The maximum atomic spin moment and band gap of 12 crystals of four elements, calculated at the HSE06 level with VASP 6.6.1, are listed in the table. The crystal structures were not relaxed in these calculations but taken from a prior relaxation with PBE. The values of the mean atomic mass are derived from the composition alone and are not results of the calculations.

```json
[
  {"crystal": "LiFePO4", "structure": "Pnma", "mean atomic mass (u)": 22.54, "max. spin moment of an atom (μB)": 3.7, "band gap (eV)": 4.1},
  {"crystal": "CoH2SeO5", "structure": "C2/c", "mean atomic mass (u)": 24.44, "max. spin moment of an atom (μB)": 2.7, "band gap (eV)": 3.9},
  {"crystal": "SrCu2B2O6", "structure": "I4/mcm", "mean atomic mass (u)": 30.21, "max. spin moment of an atom (μB)": 0.7, "band gap (eV)": 3.3},
  {"crystal": "NaVP2S7", "structure": "C2", "mean atomic mass (u)": 32.75, "max. spin moment of an atom (μB)": 1.9, "band gap (eV)": 2.4},
  {"crystal": "Rb2KCrF6", "structure": "Fm-3m", "mean atomic mass (u)": 37.60, "max. spin moment of an atom (μB)": 2.9, "band gap (eV)": 5.9},
  {"crystal": "HfV2MoO8", "structure": "Cmmm", "mean atomic mass (u)": 42.03, "max. spin moment of an atom (μB)": 1.5, "band gap (eV)": 0.0},
  {"crystal": "Co2WMoO8", "structure": "P2", "mean atomic mass (u)": 43.80, "max. spin moment of an atom (μB)": 2.7, "band gap (eV)": 2.6},
  {"crystal": "BaSrV2S6", "structure": "P-6m2", "mean atomic mass (u)": 51.92, "max. spin moment of an atom (μB)": 1.5, "band gap (eV)": 0.0},
  {"crystal": "Ba2RuSnO6", "structure": "P4/mmm", "mean atomic mass (u)": 59.04, "max. spin moment of an atom (μB)": 1.5, "band gap (eV)": 0.0},
  {"crystal": "Ti4AlCuSe8", "structure": "F-43m", "mean atomic mass (u)": 65.27, "max. spin moment of an atom (μB)": 0.9, "band gap (eV)": 0.0},
  {"crystal": "Cs2VBiO4", "structure": "C2", "mean atomic mass (u)": 73.72, "max. spin moment of an atom (μB)": 1.7, "band gap (eV)": 2.1},
  {"crystal": "BaV2PbSe6", "structure": "P-6m2", "mean atomic mass (u)": 92.02, "max. spin moment of an atom (μB)": 1.9, "band gap (eV)": 0.0}
]
```

The largest maximum atomic spin moment is found for LiFePO4 (3.7 μB), the smallest for SrCu2B2O6 (0.7 μB). As a general tendency, crystals whose maximum atomic spin moment is larger also have a larger band gap. An exception is provided by BaV2PbSe6 and SrCu2B2O6: BaV2PbSe6 has the larger maximum atomic spin moment (1.9 μB against 0.7 μB), yet its band gap is smaller (0.0 eV against 3.3 eV).

Calculations of this kind do not indicate whether all of the listed crystals can be prepared, and some have been proposed only in theory.